Calculated values of minimum direct gap, effective hole mass and effective electron mass across crystals of space group Cmmm

The table below lists the minimum direct gap, effective hole mass and effective electron mass of 16 crystals of space group Cmmm, calculated with r2SCAN in VASP. The calculations do not produce the mean atomic mass, which is determined by the formula of each crystal.

| crystal | minimum direct gap (eV) | hole mass (mₑ) | mean atomic mass (u) | electron mass (mₑ) |
|---|---|---|---|---|
| SrBrCl | 5.5 | 2.702 | 67.66 | 0.414 |
| CaBrCl | 5.4 | 2.076 | 51.81 | 0.721 |
| ZrGeO4 | 1.9 | 1.703 | 37.98 | 0.398 |
| VAlO4 | 0.5 | 1.681 | 23.65 | 0.946 |
| HfGeO4 | 2.2 | 1.661 | 52.52 | 0.364 |
| InPO4 | 1.8 | 1.534 | 34.96 | 0.267 |
| InAsO4 | 0.7 | 1.507 | 42.29 | 0.197 |
| Si2SnPbO8 | 1.6 | 1.470 | 42.51 | 0.250 |
| LaNbO4 | 2.8 | 1.315 | 49.30 | 0.817 |
| SrCaZr2O6 | 3.9 | 1.272 | 40.61 | 0.552 |
| BaCaZr2O6 | 3.9 | 1.263 | 45.59 | 0.538 |
| SrCaHf2O6 | 4.3 | 1.245 | 58.07 | 0.529 |
| SrCaTi2O6 | 2.6 | 1.140 | 31.94 | 0.610 |
| La2ScAl3O9 | 2.9 | 0.858 | 36.51 | 0.953 |
| SnBrCl | 2.2 | 0.665 | 78.02 | 0.301 |
| Sc7InN8 | 0.6 | 0.395 | 33.85 | 0.282 |

In terms of effective hole mass, the extremes are SrBrCl (2.702 mₑ) and Sc7InN8 (0.395 mₑ). Within this set, knowing the effective hole mass of a crystal says little about its mean atomic mass. The 3 crystals that contain chlorine have a mean effective hole mass of 1.814 mₑ, compared with 1.311 mₑ for the rest.